### Crystals of space group Pmmm that contain phosphorus, calculated lattice parameter a, density of states near the Fermi level and density

The table below lists the lattice parameter a, density of states near the Fermi level and density of 9 crystals of space group Pmmm that contain phosphorus, calculated with PBE in VASP 6.6.1. The densities here come from PBE, which usually gives volumes slightly larger than measured and therefore densities slightly too low. Keep in mind that a calculation like this cannot tell whether each of these crystals can be made, and some are known only on paper.

<table>
<tr><th>crystal</th><th>a (Å)</th><th>DOS within 0.2 eV of the Fermi level (states/eV per atom)</th><th>density (g/cm³)</th></tr>
<tr><td>Sc2PBr2Cl</td><td>5.1800</td><td>0.34</td><td>3.51</td></tr>
<tr><td>LiLaMgP2</td><td>4.1019</td><td>0.31</td><td>4.00</td></tr>
<tr><td>LiLaGeP2</td><td>3.9977</td><td>0.30</td><td>4.75</td></tr>
<tr><td>LiLaSnP2</td><td>4.0817</td><td>0.30</td><td>5.09</td></tr>
<tr><td>AlIn3AsP3</td><td>3.8497</td><td>0.53</td><td>5.38</td></tr>
<tr><td>LiLaPbP2</td><td>4.0802</td><td>0.30</td><td>6.21</td></tr>
<tr><td>Ta3NbP4</td><td>3.5773</td><td>0.65</td><td>9.70</td></tr>
<tr><td>Hf4P3C</td><td>3.5429</td><td>0.37</td><td>10.21</td></tr>
<tr><td>ZrHf3PC3</td><td>3.3712</td><td>0.22</td><td>10.26</td></tr>
</table>

Sc2PBr2Cl has the largest lattice parameter a in the table, 5.1800 Å, and ZrHf3PC3 the smallest, 3.3712 Å. In most cases, the crystal with the higher density has the smaller lattice parameter a. Against the tendency, the lattice parameter a of LiLaSnP2 is larger than that of LiLaGeP2 (4.0817 Å against 3.9977 Å), even though LiLaSnP2 has the higher density (5.09 g/cm³ against 4.75 g/cm³). Replacing one element by the one below it in the same group does not move the lattice parameter a in a single direction: LiLaGeP2 3.9977 Å, LiLaSnP2 4.0817 Å, LiLaPbP2 4.0802 Å.